Crystals that contain oxygen: elastic constant C33 and density

Let's look at 11 crystals that contain oxygen. We use SIESTA with PBE+D3 to calculate their elastic constant C33 and density, and the table sums them up. We don't compute the mean atomic mass. It follows directly from the chemical formula.

```json
[
  {"crystal": "ZnO", "structure": "wurtzite", "C33 (GPa)": 242.24, "mean atomic mass (u)": 40.69, "density (g/cm³)": 5.507},
  {"crystal": "Zn3CdO4", "structure": "P3m1", "C33 (GPa)": 197.32, "mean atomic mass (u)": 46.57, "density (g/cm³)": 5.842},
  {"crystal": "GeO2", "structure": "P4_2/mnm", "C33 (GPa)": 459.88, "mean atomic mass (u)": 34.88, "density (g/cm³)": 5.852},
  {"crystal": "Sb2IBrO2", "structure": "P4mm", "C33 (GPa)": 34.09, "mean atomic mass (u)": 80.39, "density (g/cm³)": 6.035},
  {"crystal": "SnO2", "structure": "P4_2/mnm", "C33 (GPa)": 355.29, "mean atomic mass (u)": 50.24, "density (g/cm³)": 6.494},
  {"crystal": "Ba2ZnHgO4", "structure": "P4/mmm", "C33 (GPa)": 79.70, "mean atomic mass (u)": 75.58, "density (g/cm³)": 6.641},
  {"crystal": "CdSnO3", "structure": "R32", "C33 (GPa)": 189.77, "mean atomic mass (u)": 55.82, "density (g/cm³)": 6.878},
  {"crystal": "LiBiO3", "structure": "R-3c", "C33 (GPa)": 135.34, "mean atomic mass (u)": 52.78, "density (g/cm³)": 6.966},
  {"crystal": "Bi2IBrO2", "structure": "P4mm", "C33 (GPa)": 33.07, "mean atomic mass (u)": 109.46, "density (g/cm³)": 7.787},
  {"crystal": "Bi2SeO2", "structure": "R-3m", "C33 (GPa)": 38.24, "mean atomic mass (u)": 105.79, "density (g/cm³)": 8.479},
  {"crystal": "LiAuO", "structure": "I4/mmm", "C33 (GPa)": 117.17, "mean atomic mass (u)": 73.30, "density (g/cm³)": 9.131}
]
```

The table shows a clear tendency. Crystals whose elastic constant C33 is higher mostly have a mean atomic mass that is lower. Compare SnO2 with ZnO. With 355.29 GPa against 242.24 GPa, SnO2 has the higher elastic constant C33, yet its mean atomic mass of 50.24 u comes out higher than the 40.69 u we find for ZnO. If we scan the elastic constant C33 column, GeO2 comes out on top and Bi2IBrO2 ends up at the bottom.